### Table: band gap, density and volume per atom of crystals of space group C2

Entries: 13 crystals of space group C2. Columns: band gap, density and volume per atom, as calculated with PBEsol in VASP 6.6.1. The mean atomic mass follows directly from the formula and is not a calculated value.

| crystal | band gap (eV) | density (g/cm³) | volume per atom (Å³) | mean atomic mass (u) |
|---|---|---|---|---|
| Na3Al2AgB2S8 | 2.5 | 2.80 | 18.8 | 32 |
| MnCrP8 | 0.0 | 4.05 | 14.5 | 35 |
| Ga3In5S8 | 0.3 | 4.70 | 23.0 | 65 |
| Nb3AsP2 | 0.0 | 7.16 | 16.1 | 69 |
| ZrHfN2 | 0.0 | 10.69 | 11.6 | 74 |
| Ta2Nb2PN3 | 0.0 | 10.80 | 11.9 | 78 |
| In5As3N2 | 0.0 | 6.20 | 22.2 | 83 |
| AlGaAg2Te2Se2 | 0.6 | 5.59 | 26.9 | 91 |
| ZrHfSn2Se8 | 0.8 | 5.20 | 30.3 | 95 |
| CdSn2TeSe2 | 0.0 | 6.62 | 26.6 | 106 |
| Cu2HgSnTe4 | 0.0 | 6.73 | 29.5 | 120 |
| In2CoAuSn6 | 0.0 | 8.64 | 23.0 | 120 |
| LuBiSb | 0.0 | 10.35 | 27.0 | 169 |

In most cases a higher density comes with a smaller band gap. AlGaAg2Te2Se2 and MnCrP8 run against this: AlGaAg2Te2Se2 has the higher density (5.59 g/cm³ against 4.05 g/cm³), yet its band gap is larger, 0.6 eV against 0.0 eV. The mean density is 9.23 g/cm³ among the 3 crystals that contain nitrogen and 6.18 g/cm³ among the rest.